Heat capacity at 300 K, linear thermal expansion coefficient at 300 K, Grüneisen parameter and Debye temperature of crystals of space group Cmcm that contain oxygen, a worked exercise

We begin with a table of 6 crystals of space group Cmcm that contain oxygen, giving the heat capacity at 300 K, linear thermal expansion coefficient at 300 K, Grüneisen parameter and Debye temperature of each as calculated with r2SCAN in the program VASP 6.6.1.

```
crystal	isobaric heat capacity at 300 K (J/(K·mol of atoms))	linear thermal expansion at 300 K (×10⁻⁶/K)	Grüneisen parameter at 300 K	elastic Debye temperature (K)
ScVO4	18.13	4.96	0.55	548
CdSO4	16.79	5.84	0.48	366
MgSO4	15.90	11.98	1.11	647
VAlO4	16.89	5.50	0.75	679
VGaO4	17.90	6.20	0.77	553
VInO4	18.34	4.73	0.51	435
```

Crystals with a higher heat capacity at 300 K tend, on the whole, to have a smaller linear thermal expansion coefficient at 300 K. Compare VGaO4 with CdSO4. The heat capacity at 300 K of VGaO4 is higher (17.90 J/(K·mol of atoms) against 16.79 J/(K·mol of atoms)), while its linear thermal expansion coefficient at 300 K is larger (6.20 ×10⁻⁶/K against 5.84 ×10⁻⁶/K). Going down the group, the heat capacity at 300 K increases without a break: VAlO4 16.89 J/(K·mol of atoms), VGaO4 17.90 J/(K·mol of atoms), VInO4 18.34 J/(K·mol of atoms).